For 11 point defects in crystals that contain silicon, the gap between filled and empty levels and defect formation energy were calculated with PBE, using Quantum ESPRESSO 7.5, and are listed below.

| crystal | crystal structure | defect | gap between filled and empty levels (eV) | defect formation energy (eV) |
|---|---|---|---|---|
| Ge2SiN4 | I-42d | Ge vacancy, cell of 27 atoms | 0.0 | 7.75 |
| SiO2 | P4_2/mnm | F interstitial, cell of 25 atoms | 1.3 | 5.31 |
| Si4GeC5 | Cm | C vacancy (site 3 of 5), cell of 29 atoms | 0.0 | 4.29 |
| Si2Ge3SnN8 | Pm | Sn-on-Si antisite (site 2 of 2), cell of 28 atoms | 1.9 | 4.24 |
| Si4PbC5 | R3m | C vacancy (site 2 of 5), cell of 29 atoms | 0.0 | 2.71 |
| SiGe5N8 | R-3m | O interstitial, cell of 29 atoms | 1.3 | 2.35 |
| Si6Ge5C | Pmm2 | C vacancy, cell of 47 atoms | 0.0 | 0.39 |
| Cr2MoSi6 | C222 | Cr-on-Mo antisite, cell of 36 atoms | 0.2 | 0.26 |
| Si14GeSn | P-42m | Ge-on-Si antisite (site 3 of 5), cell of 32 atoms | 0.3 | 0.02 |
| Si7Ge3 | R3m | F interstitial, cell of 31 atoms | 0.0 | -1.41 |
| Si3Ge3N8 | P-6 | Si-on-Ge antisite, cell of 28 atoms | 3.0 | -2.39 |

The defect formation energy ranges from -2.39 eV for the Si-on-Ge antisite in Si3Ge3N8 to 7.75 eV for the Ge vacancy in Ge2SiN4. The table shows no clear relation between the defect formation energy and the gap between filled and empty levels. A similar defect formation energy does not imply a similar gap between filled and empty levels: the C vacancy in Si4GeC5 has 4.29 eV and 0.0 eV, the Sn-on-Si antisite in Si2Ge3SnN8 has 4.24 eV and 1.9 eV. All defects carry no charge. Their energies refer to exchange of atoms with the pure elements.